For this comparison I took 10 cadmium vacancies and calculated their outward shift of the neighbours and maximum shift of a host atom with MACE-MPA-0+D3(BJ), using MACE 0.3.16.

<table>
<tr><th>crystal</th><th>crystal structure</th><th>defect</th><th>mean outward shift of neighbours (Å)</th><th>max. shift of a host atom (Å)</th></tr>
<tr><td>Cd6TeS5</td><td>P3m1</td><td>Cd vacancy (site 3 of 6), cell of 35 atoms</td><td>-0.20</td><td>0.29</td></tr>
<tr><td>ZnCd5Se5S</td><td>Pm</td><td>Cd vacancy (site 5 of 5), cell of 23 atoms</td><td>-0.22</td><td>0.32</td></tr>
<tr><td>HgCdTe2</td><td>Cm</td><td>Cd vacancy (site 1 of 3), cell of 35 atoms</td><td>-0.29</td><td>0.33</td></tr>
<tr><td>ZnCdTe2</td><td>P-4m2</td><td>Cd vacancy, cell of 31 atoms</td><td>-0.30</td><td>0.32</td></tr>
<tr><td>CdSe</td><td>wurtzite</td><td>Cd vacancy, cell of 35 atoms</td><td>-0.25</td><td>0.25</td></tr>
<tr><td>ZnCd3S4</td><td>P3m1</td><td>Cd vacancy (site 1 of 3), cell of 31 atoms</td><td>-0.21</td><td>0.25</td></tr>
<tr><td>Zn3Cd3TeSe3S2</td><td>P31m</td><td>Cd vacancy, cell of 35 atoms</td><td>-0.27</td><td>0.42</td></tr>
<tr><td>Zn2CdS3</td><td>P3m1</td><td>Cd vacancy (site 1 of 2), cell of 35 atoms</td><td>-0.28</td><td>0.33</td></tr>
<tr><td>Zn3Cd2PbSe6</td><td>Cm</td><td>Cd vacancy (site 1 of 2), cell of 35 atoms</td><td>-0.29</td><td>0.40</td></tr>
<tr><td>CdH2O2</td><td>P-3m1</td><td>Cd vacancy, −1.6% biaxial strain in the (0001) plane, cell of 44 atoms</td><td>0.17</td><td>1.55</td></tr>
</table>

There is no obvious pattern connecting the maximum shift of a host atom with the outward shift of the neighbours in this set.